### Computed mean nearest-neighbour distance and maximum zone-centre phonon frequency without LO shift of selected crystals that contain tin

This table contains 14 crystals that contain tin together with their mean nearest-neighbour distance and maximum zone-centre phonon frequency without LO shift, each calculated with LDA as implemented in the unnamed code.

| crystal | structure | mean nearest-neighbour distance (Å) | max. phonon at Γ, no LO shift (cm⁻¹) |
|---|---|---|---|
| InNi4Sn2Sb | I4/mmm | 2.55 | 213 |
| SnSe2 | Fd-3m | 2.69 | 233 |
| InCo4Sn2Sb | I4/mmm | 2.49 | 245 |
| Sc2CoSn | P4/mmm | 2.75 | 255 |
| Zn8SiGe2Sn | I4/mmm | 2.50 | 315 |
| SnS2 | Fd-3m | 2.56 | 319 |
| ZrSiGe4Sn2 | Pm | 2.51 | 345 |
| HfSnO4 | Cmmm | 2.06 | 775 |
| TaSn2BiO6 | I4/m | 2.11 | 788 |
| TiSnTeO2 | Pmm2 | 2.18 | 797 |
| SrTiSnPbO6 | Pmm2 | 2.05 | 799 |
| SiGe2SnO8 | C2/m | 1.83 | 839 |
| HfSnO4 | F-43m | 1.91 | 976 |
| SnSiO4 | P-6m2 | 1.67 | 1198 |

The maximum zone-centre phonon frequency without LO shift tends to decrease as the mean nearest-neighbour distance increases: crystals whose mean nearest-neighbour distance is larger mostly have a lower maximum zone-centre phonon frequency without LO shift. One deviation concerns Sc2CoSn and InNi4Sn2Sb: with 2.75 Å against 2.55 Å, Sc2CoSn has the larger mean nearest-neighbour distance, yet its maximum zone-centre phonon frequency without LO shift, 255 cm⁻¹, is higher than the 213 cm⁻¹ of InNi4Sn2Sb. Likewise, the mean nearest-neighbour distance of SnS2 (2.56 Å) is larger than that of InCo4Sn2Sb (2.49 Å), while the maximum zone-centre phonon frequency without LO shift of SnS2 (319 cm⁻¹) is higher than that of InCo4Sn2Sb (245 cm⁻¹). Grouping the table by whether the crystals contain oxygen gives a mean maximum zone-centre phonon frequency without LO shift of 882 cm⁻¹ for those 7 crystals and 275 cm⁻¹ for the others. SnSiO4 has the highest maximum zone-centre phonon frequency without LO shift of all entries, 1198 cm⁻¹, while InNi4Sn2Sb has the lowest maximum zone-centre phonon frequency without LO shift, 213 cm⁻¹.